We computed the band gaps of 17 crystals with the wurtzite structure at the LDA level in GPAW, and the table gathers the values. Structural relaxation was carried out separately, with r2SCAN, ahead of these calculations. The mean atomic mass listed alongside is simply derived from each formula.

```
crystal  mean atomic mass (u)  band gap (eV)
BSb                        66            0.8
GaP                        50            1.3
MgTe                       76            2.1
ZnS                        49            2.0
TaN                        97            0.0
AlSb                       74            0.9
MgS                        28            3.2
InN                        64            0.0
InSb                      118            0.0
BeSe                       44            3.9
GeSn                       96            0.0
HgSe                      140            0.0
TaP                       106            0.0
SiC                        20            2.2
CdTe                      120            0.5
InAs                       95            0.0
ZnTe                       96            1.0
```

On the whole, the band gap falls as the mean atomic mass rises. One departure concerns ZnTe and InN. With 96 u, ZnTe has a higher mean atomic mass than InN with 64 u, but its band gap is larger: 1.0 eV compared with 0.0 eV. A second exception is CdTe, which has a higher mean atomic mass than GeSn (120 u against 96 u), yet its band gap is larger than that of GeSn (0.5 eV against 0.0 eV). Of the crystals listed, 3 contain indium. Their band gap averages 0.0 eV, against 1.3 eV for the remaining ones.